Each of the 8 crystals of space group Ccce that contain tin in the table was calculated with PBE in VASP, and the table gives the resulting lattice parameter b, volume per atom and lattice parameter c.

| crystal | b (Å) | volume per atom (Å³) | c (Å) |
|---|---|---|---|
| Ag4Sn | 14.48 | 21.060 | 5.040 |
| NiSn4 | 11.62 | 23.452 | 6.349 |
| IrSn4 | 11.67 | 23.882 | 6.368 |
| CuSn4 | 11.92 | 24.636 | 6.397 |
| PtSn4 | 11.59 | 24.737 | 6.532 |
| PdSn4 | 11.67 | 24.914 | 6.530 |
| AuSn4 | 11.99 | 26.291 | 6.563 |
| InSn4 | 12.63 | 29.337 | 7.005 |

- Among these crystals, Ag4Sn has the largest lattice parameter b, 14.48 Å, and PtSn4 has the smallest, 11.59 Å.
- Knowing the lattice parameter b of a crystal in this set says little about its volume per atom.
- In the series NiSn4 11.62 Å, PdSn4 11.67 Å, PtSn4 11.59 Å, only one element changes, moving down a group of the periodic table, but the lattice parameter b does not change in a single direction.